### Crystals that contain strontium and their volume per atom and band gap

This table presents the volume per atom and band gap of 11 crystals that contain strontium. The values were computed with PW91 using VASP. The mean atomic mass given in the table is derived from the composition rather than from the calculations.

```
crystal	mean atomic mass (u)	volume per atom (Å³)	band gap (eV)
Sr2TiNbO6 (P4/mmm)	41.2	13.005	0.0
Sr2OsH6 (Fm-3m)	41.3	12.446	2.4
SrCaO2 (R-3m)	39.9	15.790	3.4
SrFeO2 (P4/mmm)	43.9	14.002	0.0
SrTiO3 (cubic perovskite)	36.7	12.234	1.8
SrCl2 (fluorite)	52.8	29.031	5.3
Sr2N (R-3m)	63.1	29.859	0.0
Sr2TiNbS6 (P4/mmm)	50.8	22.524	0.0
Sr2TiNbSe6 (P4/mmm)	79.0	26.258	0.0
Ba3SrTaNbO9 (P3m1)	61.2	16.044	3.2
SrBr2 (fluorite)	82.5	34.437	4.2
```

For the 4 crystals that contain titanium, the band gap averages 0.5 eV. The other crystals have a mean value of 2.6 eV. No clear relation between the volume per atom and the band gap appears in this table. Band gaps calculated with PW91 are usually smaller than measured ones. Whether each of these crystals can actually be made is not settled by such calculations, and some are known only on paper.